## Results for crystals of space group R3m: elastic constant C44, estimated Vickers hardness and elastic constant C33

The table below contains 19 crystals of space group R3m, together with their elastic constant C44, estimated Vickers hardness and elastic constant C33 as calculated in UPET with PET-MAD-S 1.6.

```
crystal       C44 (GPa)  estimated Vickers hardness (GPa)  C33 (GPa)
InAlN2            68.06                             12.48      375.6
Si5Ge5Sn2C2       45.28                              7.21      189.8
Ga5As4P           36.97                              6.34      137.9
Al5As4P           35.81                              6.20      142.2
AlGa4As5          35.48                              6.10      133.9
InSiP             31.68                              5.61      153.2
Ga3In2As4N        31.38                              5.58      146.4
Al7Sb2As4P        33.08                              5.42      131.2
Al2GaIn2As5       29.54                              4.94      123.5
Si9GeSn6          26.29                              4.87      125.0
AlInAs2           27.69                              4.66      119.6
Al4Ga4Sb7As       25.32                              4.33      102.5
In5SbAsP3         23.30                              3.93      108.2
AlIn4Sb2P3        24.42                              3.93      113.5
Al2In3Sb3As2      22.31                              3.74      100.5
In5As4P           21.40                              3.72      103.8
Al2In3Sb4P        21.58                              3.52       98.6
SiGeSn2           22.42                              3.50      105.8
In5Sb4As          19.09                              3.29       85.9
```

Among these crystals, the estimated Vickers hardness of InAlN2 is the highest, at 12.48 GPa. That of In5Sb4As is the lowest, at 3.29 GPa. The table shows a tendency for the estimated Vickers hardness to be higher in crystals whose elastic constant C44 is higher. An exception is found in SiGeSn2 and In5As4P: although the elastic constant C44 of SiGeSn2 is higher (22.42 GPa against 21.40 GPa), its estimated Vickers hardness is lower than that of In5As4P (3.50 GPa against 3.72 GPa). For the 7 crystals that contain antimony, the estimated Vickers hardness averages 4.02 GPa. The other crystals average 5.93 GPa.